The table lists transverse speed of sound, mean nearest-neighbour distance and longitudinal speed of sound for 11 crystals that contain bismuth. All values were obtained from PBEsol calculations in VASP 6.6.1.

| crystal | structure | transverse speed of sound (km/s) | mean nearest-neighbour distance (Å) | longitudinal speed of sound (km/s) |
|---|---|---|---|---|
| TlBiS2 | R-3m | 1.8 | 2.90 | 3.26 |
| Mg3BiSb | C2/m | 1.9 | 2.90 | 3.62 |
| GaInBiAs | Pmm2 | 1.8 | 2.61 | 3.38 |
| BaLiBi | P-6m2 | 1.8 | 3.10 | 3.03 |
| NaTi2BiO6 | P4/mmm | 3.8 | 2.07 | 7.11 |
| Cu2SnBi | P-6m2 | 1.9 | 2.61 | 3.72 |
| ScGa2BiO6 | R3 | 3.0 | 2.00 | 5.80 |
| NaLi5Bi2 | P3m1 | 2.0 | 2.82 | 3.32 |
| Al3Bi2As | P3m1 | 2.1 | 2.60 | 3.88 |
| Li9BiSb2 | Immm | 2.5 | 2.82 | 4.07 |
| Sr6BiSbN2 | Fm-3m | 2.8 | 2.79 | 4.39 |

Among all entries, BaLiBi has the largest mean nearest-neighbour distance at 3.10 Å, while ScGa2BiO6 has the smallest at 2.00 Å. Where the longitudinal speed of sound is higher, the mean nearest-neighbour distance is usually smaller. For Li9BiSb2 and GaInBiAs, the trend is reversed: 4.07 km/s against 3.38 km/s in longitudinal speed of sound, but 2.82 Å against 2.61 Å in mean nearest-neighbour distance, so the mean nearest-neighbour distance of Li9BiSb2 is larger.